Results for crystals that contain platinum: elastic constant C44, elastic constant C11, longitudinal speed of sound and density

The table below lists the elastic constant C44, elastic constant C11, longitudinal speed of sound and density of 9 crystals that contain platinum, which I calculated with PET-OMat-S+D3(BJ) in UPET 0.3.1.

\begin{tabular}{lrrrrr}
\hline
crystal & structure & C44 (GPa) & C11 (GPa) & longitudinal speed of sound (km/s) & density (g/cm³) \\
\hline
HfPtSi & half-Heusler & 81.6 & 248 & 4.66 & 12.111 \\
TiPtSi & half-Heusler & 92.2 & 243 & 5.45 & 9.083 \\
ZrPtSi & half-Heusler & 72.8 & 234 & 5.14 & 9.353 \\
Hf2InPt2Sb & I-42d & 75.2 & 227 & 4.29 & 12.977 \\
HfPtGe & half-Heusler & 74.6 & 227 & 4.40 & 12.921 \\
ZrPtGe & half-Heusler & 75.4 & 227 & 4.92 & 10.273 \\
Ti2GaPt2Sb & I-42d & 69.6 & 204 & 4.69 & 10.170 \\
TiPtGe & half-Heusler & 70.8 & 198 & 4.73 & 10.067 \\
CsPt2Te3 & R-3m & 8.9 & 66 & 2.32 & 7.819 \\
\hline
\end{tabular}

Broadly, I see elastic constant C11 and elastic constant C44 rising and falling together here, in the sense that a higher elastic constant C11 tends to come with a higher elastic constant C44. Not every pair fits. For ZrPtSi and Hf2InPt2Sb the elastic constant C11 is 234 GPa and 227 GPa, the elastic constant C44 72.8 GPa and 75.2 GPa, so ZrPtSi has the lower elastic constant C44 in spite of its higher elastic constant C11. At one end of the range in elastic constant C44 stands TiPtSi with 92.2 GPa, at the other CsPt2Te3 with 8.9 GPa.